The table holds calculated volume per atom and formation energy. It covers 9 crystals that contain arsenic. The calculations used PBEsol in VASP. Mean atomic mass comes from the chemical formula alone, not from the calculations.

```
crystal       structure  mean atomic mass (u)  volume per atom (Å³)  formation energy (eV/atom)
Sn4As3             R-3m                 99.94                24.669                       -0.10
Cu2SiGeAs2S2        R3m                 55.22                19.259                       -0.25
Ga2In2Sb2AsP         Cm                 89.81                27.643                       -0.10
Rb2BiAsO6         Fm-3m                 55.08                13.566                       -1.18
ZrMn6Al3As3       P-6m2                 55.89                13.755                       -0.36
TaNb3Bi2As2          Cm                128.43                19.667                       -0.20
Zn5CdAs4          P-42m                 73.90                20.872                        0.09
Zn4As3             R-3m                 69.47                17.512                        0.11
Mg2In4SbAs           Cc                 88.07                24.561                       -0.10
```

There is a positive tendency. Where the volume per atom is larger, the mean atomic mass is mostly higher too. Compare Ga2In2Sb2AsP and TaNb3Bi2As2. The volume per atom of Ga2In2Sb2AsP is larger: 27.643 Å³ against 19.667 Å³. But its mean atomic mass is lower: 89.81 u against 128.43 u. The largest volume per atom belongs to Ga2In2Sb2AsP, at 27.643 Å³. The smallest volume per atom belongs to Rb2BiAsO6, at 13.566 Å³.